### Films that contain oxygen: ionisation energy, band gap and electron affinity

The following table gives ionisation energy, band gap and electron affinity for 8 films that contain oxygen. These are calculated values, obtained with GPAW 26.7.0 at the MS2 level. All structures were first relaxed at the PBE level.

```
crystal,crystal structure,film,ionisation energy (eV),band gap (eV),electron affinity (eV)
MgO(0001),–,"11 Å, Mg at the surface",5.7,3.6,2.062
SiCO4(010),–,"8 Å, O at the surface",8.7,6.2,2.565
Al2O3(11-20),R-3,9.7 Å,7.5,4.0,3.481
Si2TeC2O7(010),–,"8 Å, Te at the surface",5.5,1.9,3.628
Mg3Zn2O5(0001),–,"11 Å, Zn at the surface",5.9,2.1,3.801
TiGe2O6(001),C2,5.9 Å,8.0,3.2,4.832
GaPO4(100),I-4,10.0 Å,8.6,3.4,5.152
GeO2(001),P4_2/mnm,4.4 Å,7.3,0.9,6.366
```

Broadly, band gap and electron affinity move in opposite directions: where the band gap is larger, the electron affinity is usually smaller. This does not hold for every pair. GaPO4(100) has the larger band gap (3.4 eV against 1.9 eV for Si2TeC2O7(010)), yet its electron affinity is larger: 5.152 eV against 3.628 eV. At the top of the range for band gap is SiCO4(010), with 6.2 eV. At the bottom is GeO2(001), with 0.9 eV.